We calculated the distance to the site's neighbours and change in volume per atom of 9 point defects in crystals that contain nitrogen with CHGNet 0.3.0 in the chgnet package, and the table summarizes the results.

| crystal | crystal structure | defect | mean distance to neighbours (Å) | change in volume (%) |
|---|---|---|---|---|
| Si3N4 | P6_3/m | Pt-doped, cell of 42 atoms | 1.98 | 2.43 |
| Sc4AlN5 | Immm | 10% O | 2.27 | 0.57 |
| ZrHfCN | R3m | 14.3% Bi | 2.48 | 1.96 |
| Sn3N4 | P6_3/m | 6.25% C | 2.09 | 0.85 |
| AlGa2PN2 | P3m1 | 25% Ge | 1.97 | 2.58 |
| Sc2AlN3 | Immm | 16.7% C | 2.20 | 2.75 |
| AlBN2 | P-4m2 | O-doped, cell of 32 atoms | 1.92 | 1.24 |
| InN | wurtzite | 25% Cd | 2.24 | 1.35 |
| ScGaIn2N4 | P3m1 | Cd-doped, cell of 32 atoms | 2.28 | 2.08 |

Sorting the table by change in volume per atom does not bring the distance to the site's neighbours into any recognizable order. ZrHfCN with 14.3% Bi has the largest distance to the site's neighbours in the table (2.48 Å), and O-doped AlBN2 the smallest (1.92 Å).